The table lists the minimum direct gap and volume per atom of 14 crystals that contain bismuth, calculated with r2SCAN+rVV10 in VASP. The column with the mean atomic mass follows from the formula alone.

<table>
<tr><th>crystal</th><th>structure</th><th>mean atomic mass (u)</th><th>minimum direct gap (eV)</th><th>volume per atom (Å³)</th></tr>
<tr><td>BiBr3</td><td>P-31m</td><td>112</td><td>2.935</td><td>35.0</td></tr>
<tr><td>GaBiTeSe2</td><td>R3m</td><td>113</td><td>1.009</td><td>27.5</td></tr>
<tr><td>VBiC2</td><td>R3m</td><td>71</td><td>0.897</td><td>17.2</td></tr>
<tr><td>BiIO</td><td>P4/nmm</td><td>117</td><td>2.158</td><td>24.6</td></tr>
<tr><td>BiSbTe3</td><td>R3m</td><td>143</td><td>0.461</td><td>34.0</td></tr>
<tr><td>BiSbS3</td><td>R3m</td><td>85</td><td>0.750</td><td>25.2</td></tr>
<tr><td>LiHf2BiO6</td><td>Fm-3m</td><td>67</td><td>1.431</td><td>13.4</td></tr>
<tr><td>CoBiS3</td><td>C2/m</td><td>73</td><td>0.621</td><td>21.9</td></tr>
<tr><td>ScGe2BiTe5</td><td>P3m1</td><td>115</td><td>0.716</td><td>29.7</td></tr>
<tr><td>Ca3BiAs</td><td>Pm-3m</td><td>81</td><td>0.382</td><td>33.1</td></tr>
<tr><td>CuBiO2</td><td>Immm</td><td>76</td><td>0.823</td><td>16.2</td></tr>
<tr><td>Bi2Se3</td><td>R-3m</td><td>131</td><td>0.589</td><td>29.1</td></tr>
<tr><td>GeBi2Sb2Te7</td><td>P3m1</td><td>136</td><td>0.571</td><td>32.7</td></tr>
<tr><td>ScGeBi3S7</td><td>P3m1</td><td>81</td><td>1.159</td><td>24.0</td></tr>
</table>

In this set, LiHf2BiO6 has the smallest volume per atom, 13.4 Å³, and BiBr3 the largest, 35.0 Å³. Crystals with a larger volume per atom mostly have a higher mean atomic mass as well. Ca3BiAs does not follow this tendency: its volume per atom is larger than that of BiIO (33.1 Å³ compared with 24.6 Å³), yet its mean atomic mass is lower (81 u compared with 117 u). Another case is BiBr3, whose volume per atom (35.0 Å³) is larger than that of Bi2Se3 (29.1 Å³), while its mean atomic mass (112 u) is lower than that of Bi2Se3 (131 u).